This table gives outward shift of the neighbours, maximum shift of a host atom and defect formation energy for 13 point defects in crystals that contain oxygen, all values calculated with MACE-MPA-0+D3(BJ) in MACE.

```
crystal    crystal structure                                      defect  mean outward shift of neighbours (Å)  max. shift of a host atom (Å)  defect formation energy (eV)
Ba2TiSnO6              Fm-3m         Sn-on-Ti antisite, cell of 40 atoms                                 0.055                          0.055                         4.572
MgZnO2                 P-4m2                Zn vacancy, cell of 31 atoms                                 0.153                          0.162                         4.687
SiGeO4                    Pc         Ge-on-Si antisite, cell of 24 atoms                                 0.124                          0.156                         3.495
GeSnO4                Pmn2_1  O vacancy (next to 3 Ge), cell of 23 atoms                                 0.029                          0.142                         4.559
Mg6ZnCdO8             P4/mmm  Mg vacancy (site 3 of 3), cell of 31 atoms                                 0.138                          0.161                         5.677
SiO2                I4_1/amd                Si vacancy, cell of 29 atoms                                 0.112                          0.223                        13.601
Cu2SO4                  Fddd          S-on-Cu antisite, cell of 28 atoms                                 0.198                          0.701                         0.658
MgZn3O4                 P3m1  Zn vacancy (site 3 of 3), cell of 31 atoms                                 0.125                          0.256                         4.804
NbI2O                     C2                Nb vacancy, cell of 31 atoms                                 0.109                          0.354                         3.998
AlGaCu2O4              P-3m1         Cu-on-Ga antisite, cell of 32 atoms                                 0.032                          0.033                         3.681
GaInO3                   R3c         In-on-Ga antisite, cell of 40 atoms                                 0.117                          0.145                         0.970
MgAlInO4                Imma         Al-on-In antisite, cell of 28 atoms                                -0.191                          0.203                        -3.889
BAsO4                    I-4                 B vacancy, cell of 29 atoms                                -0.096                          0.600                        10.440
```

The table shows no clear relation between maximum shift of a host atom and defect formation energy. The Al-on-In antisite in MgAlInO4 has the lowest defect formation energy (-3.889 eV), and the Si vacancy in SiO2 the highest (13.601 eV).

The defects are neutral, and their energies refer to atoms exchanged with the pure elements.